Crystals that contain lithium: mean nearest-neighbour distance, density and band gap

This table covers 10 crystals that contain lithium. Its columns hold the mean nearest-neighbour distance, density and band gap, which we obtain from vdW-DF-cx calculations in SIESTA 5.4.2.

```
crystal,structure,mean nearest-neighbour distance (Å),density (g/cm³),band gap (eV)
LiBi6Se8,R-3,2.8886,7.54,0.00
Li2AlRh,F-43m,2.6023,4.40,0.00
LiW6Se8,R-3,2.5722,9.52,0.00
Li2SnPb,P4/mmm,3.0305,6.58,0.00
NaLiNbO2,P3m1,2.1245,4.04,0.00
KLiNb2O6,R3,2.0049,4.42,2.64
LiH,rock salt,2.0263,0.79,3.14
Li4H3I,Pm-3m,2.5442,1.99,3.46
NaLiH2,P4/mmm,2.2595,1.14,3.79
NaLi4F5,I4/mmm,2.0182,2.51,7.71
```

The density ranges from 0.79 g/cm³ for LiH to 9.52 g/cm³ for LiW6Se8. Where the density is higher, the band gap tends to be smaller.

Compare NaLi4F5 and LiH. The density of NaLi4F5 is higher, 2.51 g/cm³ against 0.79 g/cm³, but its band gap is larger: 7.71 eV against 3.14 eV. Compare also KLiNb2O6 and NaLiNbO2: the density is 4.42 g/cm³ for KLiNb2O6 and 4.04 g/cm³ for NaLiNbO2, so KLiNb2O6 has the higher density. The band gap, however, is larger for KLiNb2O6 (2.64 eV) than for NaLiNbO2 (0.00 eV). Splitting the table, we find a mean density of 1.31 g/cm³ among the 3 crystals that contain hydrogen and 5.57 g/cm³ among the remaining ones.